I calculated the band gap, ionisation energy and surface energy of 18 films with (100) faces with PBE. The program used was the unnamed code. The results are collected in the table.

| crystal | crystal structure | film | band gap (eV) | ionisation energy (eV) | surface energy (J/m²) |
|---|---|---|---|---|---|
| Sc3GaN4(100) | I4/mmm | 11.2 Å | 0.9 | 3.9 | 0.998 |
| Sc3Al2N5(100) | C2/m | 10.4 Å | 1.1 | 4.5 | 1.775 |
| SnPb4S5(100) | I4/mmm | 8.5 Å | 1.2 | 4.5 | 0.219 |
| Pb7SeS6(100) | C2/m | 8.6 Å | 0.7 | 4.7 | 0.362 |
| Na4MgTe2Cl2(100) | I4/mmm | 5.9 Å | 2.0 | 4.7 | 0.086 |
| CuAgAs2S2(100) | Pmn2_1 | 5.8 Å | 1.1 | 5.0 | 0.265 |
| MgZn3Cd2O6(100) | C2 | 15.2 Å | 0.9 | 5.7 | 0.782 |
| ZrSO(100) | P4/nmm | 19.9 Å | 1.1 | 5.9 | 0.712 |
| Li3PSe2S2(100) | P-42_1m | 6.2 Å | 2.4 | 5.9 | 0.190 |
| Li3AgBrCl3(100) | I4mm | 7.8 Å | 2.8 | 5.9 | 0.123 |
| LiSiNO(100) | Pca2_1 | 10.5 Å | 3.6 | 6.0 | 1.518 |
| BaLi2GeS4(100) | I-42m | 10.0 Å | 2.3 | 6.1 | 0.414 |
| ZnSiO3(100) | C2/m | 14.9 Å | 1.4 | 6.4 | 1.443 |
| Mg2SnO4(100) | Pbam | 5.2 Å | 2.0 | 6.6 | 1.415 |
| Al2O3(100) | C2/m | 11.6 Å | 4.3 | 6.9 | 0.606 |
| LaClO(100) | P4/nmm | 4.1 Å | 4.6 | 6.9 | 0.369 |
| SiGeO4(100) | Cmmm | 15.3 Å | 2.5 | 7.9 | 1.008 |
| KAlF4(100) | I-4m2 | 14.6 Å | 6.2 | 8.9 | 0.166 |

Crystals with a larger band gap tend to have a higher ionisation energy as well. This is a general trend and not a strict rule. One exception can be seen when SnPb4S5(100) is compared with MgZn3Cd2O6(100). SnPb4S5(100) has the larger band gap, 1.2 eV against 0.9 eV. But its ionisation energy is lower, 4.5 eV against 5.7 eV.